# On the density and effective hole mass of crystals that contain arsenic

Calculations with revTPSS in VASP provide the density and effective hole mass of 8 crystals that contain arsenic, which are set out in the table below.

| crystal | structure | density (g/cm³) | hole mass (mₑ) |
|---|---|---|---|
| Al4SbAsP2 | Pm | 3.276 | 0.263 |
| Sr3SbAs | Pm-3m | 3.860 | 0.097 |
| Sn3As4 | P-43m | 5.654 | 0.366 |
| Al2In2SbAsP2 | Pm | 4.365 | 0.171 |
| Ga4InAs5 | I-4 | 5.343 | 0.067 |
| As2O3 | P-3m1 | 5.691 | 0.834 |
| Al4SbAs2P | R3m | 3.571 | 0.279 |
| Al3InSbAsP2 | Pm | 3.850 | 0.232 |

Of all the crystals listed, As2O3 shows the highest density (5.691 g/cm³), while the lowest density belongs to Al4SbAsP2 (3.276 g/cm³). In this table, the density and the effective hole mass do not appear to be related in any clear way.